The table lists the gap between filled and empty levels and defect formation energy of 13 titanium vacancies, calculated with PBE in GPAW.

```json
[
  {"crystal": "TiTeS", "crystal structure": "–", "defect": "Ti vacancy, sheet, cell of 35 atoms", "gap between filled and empty levels (eV)": 0.05, "defect formation energy (eV)": 3.8},
  {"crystal": "TiSi5C6", "crystal structure": "P3m1", "defect": "Ti vacancy, cell of 47 atoms", "gap between filled and empty levels (eV)": 0.89, "defect formation energy (eV)": 4.2},
  {"crystal": "TiSiC2", "crystal structure": "P6_3mc", "defect": "Ti vacancy, cell of 31 atoms", "gap between filled and empty levels (eV)": 0.00, "defect formation energy (eV)": 7.1},
  {"crystal": "HfTiO4", "crystal structure": "P2_1/m", "defect": "Ti vacancy, cell of 23 atoms", "gap between filled and empty levels (eV)": 0.81, "defect formation energy (eV)": 12.0},
  {"crystal": "Ba2TiO4", "crystal structure": "I4/mmm", "defect": "Ti vacancy, cell of 34 atoms", "gap between filled and empty levels (eV)": 0.00, "defect formation energy (eV)": 13.4},
  {"crystal": "ZrTi3O8", "crystal structure": "C222", "defect": "Ti vacancy (site 1 of 2), cell of 35 atoms", "gap between filled and empty levels (eV)": 0.47, "defect formation energy (eV)": 13.5},
  {"crystal": "BaSrTi2O6", "crystal structure": "Imm2", "defect": "Ti vacancy, cell of 29 atoms", "gap between filled and empty levels (eV)": 0.00, "defect formation energy (eV)": 14.3},
  {"crystal": "KLaTi2O6", "crystal structure": "Amm2", "defect": "Ti vacancy (site 1 of 2), cell of 29 atoms", "gap between filled and empty levels (eV)": 0.00, "defect formation energy (eV)": 14.3},
  {"crystal": "ZrHfTi2O8", "crystal structure": "I-4m2", "defect": "Ti vacancy (site 2 of 2), cell of 35 atoms", "gap between filled and empty levels (eV)": 0.23, "defect formation energy (eV)": 14.4},
  {"crystal": "Sr2TiO4", "crystal structure": "Fmmm", "defect": "Ti vacancy, −2% biaxial strain in the (110) plane, cell of 34 atoms", "gap between filled and empty levels (eV)": 0.00, "defect formation energy (eV)": 14.5},
  {"crystal": "TiO2", "crystal structure": "Pnma", "defect": "Ti vacancy, cell of 23 atoms", "gap between filled and empty levels (eV)": 0.45, "defect formation energy (eV)": 14.5},
  {"crystal": "Sr3Ti2O7", "crystal structure": "I4/mmm", "defect": "Ti vacancy, cell of 23 atoms", "gap between filled and empty levels (eV)": 0.00, "defect formation energy (eV)": 14.6},
  {"crystal": "ZrTiO4", "crystal structure": "I-4m2", "defect": "Ti vacancy, cell of 29 atoms", "gap between filled and empty levels (eV)": 1.37, "defect formation energy (eV)": 15.0}
]
```

For the 3 crystals that contain zirconium, the mean gap between filled and empty levels is 0.69 eV. The remaining crystals give 0.22 eV. Across this table, the gap between filled and empty levels gives no clear guide to the defect formation energy. The defects are neutral, and their energies are for atoms exchanged with the pure elements.